Table of volume per atom and formation energy for crystals of space group Fmmm

Using UPET at the PET-OMat-S level, the volume per atom and formation energy were obtained for 9 crystals of space group Fmmm. They are listed below. The mean atomic mass column is obtained from the formula, not from the calculations.

| crystal | volume per atom (Å³) | formation energy (eV/atom) | mean atomic mass (u) |
|---|---|---|---|
| Mn2Fe3Co7 | 10.512 | 0.046 | 57.5 |
| W4Mo3 | 16.012 | −0.007 | 146.2 |
| MnCoB | 8.846 | −0.330 | 41.6 |
| VMnB | 9.562 | −0.479 | 38.9 |
| YScIn2N4 | 13.135 | −0.774 | 52.4 |
| CaPI | 30.836 | −0.800 | 66.0 |
| CaSbI | 33.701 | −0.891 | 96.2 |
| CsGeI2Br | 40.996 | −1.002 | 107.8 |
| Zr2CN | 12.607 | −1.418 | 52.1 |

There is a general tendency for the mean atomic mass to increase with the volume per atom. The tendency does not hold for CaSbI and W4Mo3. Although CaSbI has the larger volume per atom of the two (33.701 Å³, 16.012 Å³), its mean atomic mass of 96.2 u is lower than the 146.2 u of W4Mo3.